# Formation energy, minimum direct gap and mean nearest-neighbour distance of crystals of two elements

The table below lists the formation energy, minimum direct gap and mean nearest-neighbour distance of 10 crystals of two elements, as calculated with LDA in SIESTA 5.4.2.

```
crystal  structure  formation energy (eV/atom)  minimum direct gap (eV)  mean nearest-neighbour distance (Å)
SrO      rock salt                      -3.275                     3.15                                2.533
GaN      NiAs type                      -0.399                     1.87                                2.122
ZrO2      I4_1/amd                      -3.847                     4.03                                2.055
Pb2O3         Cmcm                      -1.222                     0.91                                2.250
GeS2     CdI2 type                      -0.416                     1.09                                2.418
TiO2          C2/m                      -3.532                     2.99                                1.839
WS3         P4/ncc                      -0.524                     0.76                                2.193
MoSe2     P6_3/mmc                      -0.690                     1.48                                2.528
SiGe      wurtzite                       0.030                     0.44                                2.390
GaS       P6_3/mmc                      -0.758                     1.72                                2.328
```

Across the table, crystals with a larger minimum direct gap mostly have a lower formation energy, although the link is not strict. One exception is GaN compared with Pb2O3. Although the minimum direct gap of GaN is larger, at 1.87 eV against 0.91 eV, its formation energy of -0.399 eV/atom is higher than the -1.222 eV/atom of Pb2O3. For the 4 entries that contain oxygen, the formation energy averages -2.969 eV/atom, compared with -0.460 eV/atom for all other entries.